I calculated the gap between filled and empty levels and maximum atomic spin moment of 12 point defects in crystals that contain arsenic with HSEsol, using VASP, and the values are collected below. All structures come from an earlier relaxation with r2SCAN.

| crystal | crystal structure | defect | gap between filled and empty levels (eV) | max. spin moment of an atom (μB) |
|---|---|---|---|---|
| GaAs | wurtzite | Te-doped, cell of 36 atoms | 0.385 | 0.22 |
| Al4As3P | Amm2 | P interstitial, cell of 65 atoms | 0.661 | 0.13 |
| AlInSbAs | P3m1 | In vacancy (next to 4 As), cell of 35 atoms | 0.000 | 0.34 |
| AlBAs2 | I2_12_12_1 | As vacancy (site 3 of 3), cell of 31 atoms | 0.000 | 0.16 |
| Al3GaSb2As2 | Pm | Sb vacancy (site 1 of 2), cell of 31 atoms | 0.298 | 0.21 |
| Al4Ga3AsP6 | R3m | Al vacancy (site 4 of 4), cell of 41 atoms | 0.000 | 0.31 |
| KSnAs | P6_3mc | Ga-doped, cell of 24 atoms | 0.131 | 0.16 |
| AlGa2InAs4 | P-4m2 | As vacancy (next to 2 Ga and 2 In), cell of 63 atoms | 0.230 | 0.09 |
| Al5SbAs2P2 | R3m | Sn-doped, cell of 30 atoms | 0.000 | 0.16 |
| Al4SbAs2P | I-4 | As vacancy (site 2 of 2), cell of 31 atoms | 0.334 | 0.04 |
| Al2In3As3P2 | R3m | As vacancy (site 2 of 3), cell of 29 atoms | 0.000 | 0.07 |
| AlAs | zinc blende | Ge-doped, cell of 54 atoms | 0.087 | 0.18 |

In this table I see no clear relation between the maximum atomic spin moment and the gap between filled and empty levels.